# Palladium-doped crystals, with calculated density of states near the Fermi level and substitution energy

The table listed the density of states near the Fermi level and substitution energy of 11 palladium-doped crystals, calculated with PBEsol in VASP 6.6.1.

| crystal | crystal structure | defect | DOS within 0.4 eV of the Fermi level (states/eV per atom) | substitution energy (eV) |
|---|---|---|---|---|
| Cu | fcc | Pd-doped, cell of 27 atoms | 0.3 | -0.4 |
| PtSi | Pnma | Pd-doped, cell of 32 atoms | 0.2 | 0.2 |
| MgCu4Sn | F-43m | Pd-doped, cell of 24 atoms | 0.3 | -0.5 |
| TiNiSi4 | R-3m | Pd-doped, cell of 24 atoms | 0.4 | 0.7 |
| NiAs2 | Pnnm | Pd-doped, cell of 24 atoms | 0.4 | 0.0 |
| InCu2Ag3 | P-6m2 | Pd-doped, cell of 24 atoms | 0.3 | -0.2 |
| MnNi2Sb | Heusler | Pd-doped, cell of 32 atoms | 0.6 | -0.1 |
| NiRuSi4 | P4/mmm | Pd-doped, cell of 24 atoms | 0.3 | 0.0 |
| AlCo2Ni | I4/mmm | Pd-doped, cell of 32 atoms | 1.2 | 0.1 |
| CuPt | R-3m | Pd-doped, cell of 32 atoms | 0.5 | 0.1 |
| NbPt4MoSi6 | Pm | Pd-doped, cell of 24 atoms | 0.2 | 0.3 |

The substitution energy ranged from -0.5 eV for Pd-doped MgCu4Sn to 0.7 eV for Pd-doped TiNiSi4. The substitution energy of a crystal here gave no useful indication of its density of states near the Fermi level. Averaged over the 4 crystals that contain silicon, the substitution energy was 0.3 eV, and over the rest -0.1 eV. All defects were neutral. Their energies referred to atoms exchanged with the pure elements.